**Heat capacity at 300 K, volume per atom, bulk modulus and Grüneisen parameter for a set of crystals that contain calcium**

For 11 crystals that contain calcium we tabulate the heat capacity at 300 K, volume per atom, bulk modulus and Grüneisen parameter. These are computed results, obtained with PET-OMAD-S using UPET.

```
crystal          structure  isobaric heat capacity at 300 K (J/(K·mol of atoms))  volume per atom (Å³)  bulk modulus (GPa)  Grüneisen parameter at 300 K
Sr3Ca           Cu3Au type                                                  25.2                  48.8                  13                          1.10
Ca2Bi               I4/mmm                                                  24.8                  32.0                  32                          1.42
CaSe              P6_3/mmc                                                  24.1                  31.0                  39                          1.17
SrCa3S4              Pm-3m                                                  23.8                  23.5                  57                          1.57
SrCaBrN               P2/m                                                  23.7                  22.0                  51                          1.60
CaZn2As2             P-3m1                                                  24.3                  20.4                  62                          1.51
CaScGeH              P-6m2                                                  20.2                  18.7                  56                          0.23
CsCaF3    cubic perovskite                                                  23.5                  18.1                  53                          1.40
CaPd2P2             I4/mmm                                                  23.6                  16.3                 120                          2.14
CaWO4             I4_1/amd                                                  19.4                  14.9                  77                          0.92
CaCd3O4              Pm-3m                                                  22.5                  13.1                 130                          1.71
```

The highest bulk modulus in the table belongs to CaCd3O4, at 130 GPa, and the lowest to Sr3Ca, at 13 GPa. There is a tendency, rather than a strict rule, for a higher bulk modulus to accompany a smaller volume per atom. One case running against this is SrCa3S4, whose bulk modulus (57 GPa) exceeds that of CsCaF3 (53 GPa) while its volume per atom (23.5 Å³) is larger than that of CsCaF3 (18.1 Å³). Averaged over the 3 crystals that contain strontium, the bulk modulus is 40 GPa. For the remaining crystals it is 71 GPa.